Below you find the elastic constant C11 and effective electron mass for 11 crystals that contain selenium. The numbers are calculated values. We used PBEsol in VASP 6.6.1.

| crystal | structure | C11 (GPa) | electron mass (mₑ) |
|---|---|---|---|
| ZnBe3Se2S2 | R3m | 148.7 | 0.375 |
| MgZnSe2 | P3m1 | 82.5 | 0.127 |
| MgPb3Te2Se2 | R3m | 80.5 | 0.196 |
| Zn2CdSe2S | I-4m2 | 103.6 | 0.097 |
| Zn3HgSe2S2 | P3m1 | 99.9 | 0.083 |
| MgSe | wurtzite | 69.2 | 0.189 |
| Na3CaLaSe4 | P-43m | 44.8 | 0.467 |
| Mg3Se2S | I-4m2 | 78.7 | 0.208 |
| RbInSe2 | R-3m | 65.0 | 0.130 |
| CuBSe2 | I-42d | 152.1 | 0.422 |
| MgZn3Se4 | P-4m2 | 101.0 | 0.114 |

Na3CaLaSe4 has the largest effective electron mass in the table, at 0.467 mₑ. Zn3HgSe2S2 has the smallest effective electron mass, at 0.083 mₑ. Knowing the elastic constant C11 of a crystal in this table does not tell you much about its effective electron mass.